Using MACE-MPA-0 in MACE 0.3.16, we computed the elastic constant C33, minimum optical phonon frequency and maximum zone-centre phonon frequency without LO shift of 14 crystals that contain magnesium. The table summarizes what came out.

```
crystal	C33 (GPa)	min. optical phonon at Γ (cm⁻¹)	max. phonon at Γ, no LO shift (cm⁻¹)
MgAs2O6 (P4_2/mnm)	402	113.01	792.6
Mg4MnO5 (I4/mmm)	203	123.65	516.4
MgZn2Cd3O6 (P31m)	180	71.77	523.1
CaMgTi2P4 (P4/mmm)	178	-131.49	422.0
Mg2CdHg3O6 (R3)	163	34.95	510.2
CaMgSO (R3m)	159	129.40	362.8
LaMgSi (I4_1md)	112	68.21	344.3
MgGaCu2 (I-4m2)	110	112.73	278.8
MgTiPd2 (P4/mmm)	107	84.36	249.2
LiMg2In2Pd3 (P-4m2)	99	61.03	329.7
MgGeSeC (R3m)	96	85.98	604.3
Mg6Sb3As (R-3m)	83	-48.89	261.7
Mg3Sn (P6_3/mmc)	63	73.00	215.1
KMg9Co2 (P6/mmm)	22	51.30	283.7
```

In most rows, a higher elastic constant C33 is paired with a higher maximum zone-centre phonon frequency without LO shift. Treat this as a tendency, not a rule. When CaMgSO and MgGeSeC are compared, the tendency is reversed: CaMgSO has the higher elastic constant C33, 159 GPa against 96 GPa, yet its maximum zone-centre phonon frequency without LO shift is lower, 362.8 cm⁻¹ against 604.3 cm⁻¹. The mean elastic constant C33 is 221 GPa among the 5 crystals that contain oxygen and 97 GPa among those that do not. Of the crystals listed, MgAs2O6 has the highest elastic constant C33 (402 GPa) and KMg9Co2 has the lowest elastic constant C33 (22 GPa). The phonon frequencies are listed in the table. Where a value is negative, the frequency is in fact imaginary, and the structure is not stable in the form shown.